So far, 18 crystals of space group P3m1 have been calculated with r2SCAN in GPAW 26.7.0, and their minimum direct gaps are listed in the table. As for the mean atomic mass, it is given by the formula rather than computed.

| crystal | mean atomic mass (u) | minimum direct gap (eV) |
|---|---|---|
| Zr2HfPb3Se9 | 112.9 | 0.63 |
| ZnBeHgTe3 | 109.6 | 0.98 |
| MgPbTeSe | 109.5 | 2.08 |
| Ga5InSb6 | 99.5 | 0.16 |
| Cd5Hg3SeS7 | 91.7 | 0.50 |
| Al3BiSbAs | 81.1 | 0.30 |
| Zn5Hg3SeS7 | 77.0 | 0.68 |
| SrGaSnH | 69.3 | 0.94 |
| BeCdSeS | 58.1 | 1.56 |
| YScIn2N4 | 52.4 | 1.17 |
| Zn5CdO6 | 44.6 | 0.56 |
| CaZn2CdO4 | 43.4 | 1.18 |
| Mg3Zn3SeS5 | 42.4 | 2.40 |
| Y3ScO6 | 40.8 | 4.62 |
| GaAlP2 | 39.7 | 2.05 |
| MgZn5O6 | 37.3 | 1.49 |
| YScO3 | 36.4 | 4.52 |
| LiAlO2 | 16.5 | 2.76 |

- As a rule, a larger minimum direct gap goes along with a lower mean atomic mass in this table.
- The trend does not hold for MgPbTeSe and Zn5CdO6. Although MgPbTeSe has the larger minimum direct gap (2.08 eV against 0.56 eV), its mean atomic mass is higher: 109.5 u against 44.6 u.
- On average, the minimum direct gap comes to 3.44 eV for the 3 crystals that contain yttrium, against 1.22 eV for the rest.